# Point defects in crystals that contain nitrogen and their calculated maximum shift of a host atom and gap between filled and empty levels

All maximum shift of a host atom and gap between filled and empty levels values for the 6 point defects in crystals that contain nitrogen below were calculated in tblite at the GFN1-xTB level.

| crystal | crystal structure | defect | max. shift of a host atom (Å) | gap between filled and empty levels (eV) |
|---|---|---|---|---|
| B4PN3 | P-43m | P-on-N antisite, cell of 64 atoms | 0.237 | 4.145 |
| B2PN | Cm | B vacancy (site 2 of 6), cell of 23 atoms | 0.178 | 0.000 |
| BN | wurtzite | Li interstitial, +1.5% biaxial strain in the (0001) plane, cell of 49 atoms | 0.228 | 0.000 |
| Si2GeN4 | Pm | Si-on-Ge antisite (site 2 of 2), cell of 28 atoms | 0.115 | 3.790 |
| B3P2N | Imm2 | B-on-P antisite, cell of 30 atoms | 0.228 | 0.000 |
| Si5GeN8 | Pm | Ge interstitial, cell of 29 atoms | 0.277 | 1.487 |

Across these entries, the gap between filled and empty levels does not follow the maximum shift of a host atom in any recognizable way.